Crystals that contain gallium compared by formation energy and shear modulus

We calculated the formation energy and shear modulus of 9 crystals that contain gallium with PBE+D3(BJ) in GPAW, and the results are listed below.

| crystal | formation energy (eV/atom) | shear modulus (GPa) |
|---|---|---|
| LaGaTe3 (P3m1) | -0.80 | 13.7 |
| Ga3InS4 (P3m1) | -0.68 | 19.9 |
| GaInS2 (P3m1) | -0.64 | 19.4 |
| GaInSeS (P-3m1) | -0.55 | 17.6 |
| GaS (NiAs type) | -0.52 | 46.6 |
| Ga2In2TeSe3 (Pm) | -0.44 | 16.5 |
| Al2GaAs2P (I-4m2) | -0.42 | 42.9 |
| Ga4Te3S (P3m1) | -0.37 | 17.6 |
| GaInTe2 (P-6m2) | -0.28 | 15.2 |

Of all the crystals in the table, GaInTe2 has the highest formation energy at -0.28 eV/atom, while LaGaTe3 has the lowest formation energy at -0.80 eV/atom. For these crystals, the shear modulus and the formation energy appear to vary independently of each other.